Calculated bulk modulus, transverse speed of sound and elastic constant C33 of crystals that contain germanium

Listed below are the bulk modulus, transverse speed of sound and elastic constant C33 of 9 crystals that contain germanium, each computed at the r2SCAN level with VASP.

```
crystal  structure  bulk modulus (GPa)  transverse speed of sound (km/s)  C33 (GPa)
SiGe2Pb      P-4m2                  58                               2.4      94.17
SiGe        P6_3mc                  84                               4.0     196.63
GeSnSe2     P4/mmm                  57                               2.5     149.69
Si3Ge        P-4m2                  92                               4.6     158.24
Si7Ge        I-42m                  95                               5.0     164.15
CuGePF      P4/mmm                  89                               3.1     315.44
Ge3Sn        P-4m2                  60                               2.8     103.13
SiGe         I-4m2                  86                               4.0     148.84
Mg4GeSn     P4/mmm                  51                               3.5     104.54
```

The bulk modulus ranged from 51 GPa for Mg4GeSn to 95 GPa for Si7Ge. On the whole, the transverse speed of sound and the bulk modulus rose together: crystals whose transverse speed of sound was higher mostly also had a higher bulk modulus.

Compared with CuGePF, SiGe (P6_3mc) had a higher transverse speed of sound (4.0 km/s against 3.1 km/s) but a lower bulk modulus (84 GPa against 89 GPa), contrary to the trend. Mg4GeSn and SiGe2Pb were also an exception: Mg4GeSn had the higher transverse speed of sound (3.5 km/s against 2.4 km/s), yet its bulk modulus was lower than that of SiGe2Pb (51 GPa against 58 GPa). A mean bulk modulus of 56 GPa was found for the 3 crystals that contain tin, against 84 GPa for the others.